### Worked example on films with (11-20) faces: ionisation energy and band gap

We calculated the ionisation energy and band gap for 7 films with (11-20) faces with r2SCAN in GPAW 26.7.0. The results are given in the table. Before these calculations, the crystal structures had been relaxed with PBE.

| crystal | crystal structure | film | ionisation energy (eV) | band gap (eV) |
|---|---|---|---|---|
| GaAlP2(11-20) | R3m | 3.9 Å | 6.1 | 2.4 |
| SiGe3(11-20) | P3m1 | 4.0 Å, H-capped | 5.6 | 2.9 |
| GaAlAs2(11-20) | R3m | 10.2 Å | 5.4 | 1.1 |
| AlGaSbP(11-20) | R3m | 8.3 Å | 5.3 | 1.2 |
| GeTe(11-20) | R3m | 16.9 Å | 4.9 | 0.8 |
| Li2Zn2AsP(11-20) | R3m | 6.2 Å | 4.4 | 1.0 |
| LiBC(11-20) | P6_3/mmc | 4.1 Å | 3.9 | 0.4 |

In this set, the ionisation energy ranged from 3.9 eV for LiBC(11-20) to 6.1 eV for GaAlP2(11-20). Crystals with a larger band gap mostly had a higher ionisation energy as well, though the tendency was not strict. For SiGe3(11-20) compared with GaAlP2(11-20), the tendency was reversed. The band gap was 2.9 eV against 2.4 eV, while the ionisation energy was 5.6 eV against 6.1 eV, so SiGe3(11-20) had the larger band gap and still the lower ionisation energy. The 3 crystals that contain gallium had a mean ionisation energy of 5.6 eV, against 4.7 eV for the rest.